### Crystals with the zinc-blende structure compared by lattice parameter a and density

We calculate the lattice parameter a and density of 13 crystals with the zinc-blende structure. We use HF and run the calculations in VASP 6.6.1. The table below shows the results. The mean atomic mass is not a calculated result. It follows from the formula alone.

\begin{tabular}{lrrr}
\hline
crystal & a (Å) & mean atomic mass (u) & density (g/cm³) \\
\hline
HgTe & 6.65 & 164.09 & 7.42 \\
GaAs & 5.73 & 72.32 & 5.12 \\
BP & 4.57 & 20.89 & 2.91 \\
InAs & 6.14 & 94.87 & 5.44 \\
SnSe & 6.94 & 98.84 & 3.93 \\
HgS & 6.06 & 116.33 & 6.95 \\
MgO & 4.55 & 20.15 & 2.84 \\
CdTe & 6.67 & 120.00 & 5.38 \\
ZnS & 5.58 & 48.72 & 3.73 \\
CdS & 6.03 & 72.23 & 4.38 \\
BN & 3.60 & 12.41 & 3.53 \\
BeS & 4.93 & 20.54 & 2.27 \\
GaP & 5.54 & 50.35 & 3.93 \\
\hline
\end{tabular}

BN shows the smallest lattice parameter a, 3.60 Å. SnSe shows the largest, 6.94 Å. The mean atomic mass and the lattice parameter a tend to rise together. A higher mean atomic mass usually goes with a larger lattice parameter a. An exception is HgTe against SnSe: HgTe has the higher mean atomic mass of the two (164.09 u against 98.84 u), yet its lattice parameter a of 6.65 Å is smaller than that of SnSe (6.94 Å). The series ZnS 5.58 Å, CdS 6.03 Å, HgS 6.06 Å changes one element down a group. The lattice parameter a grows at every step.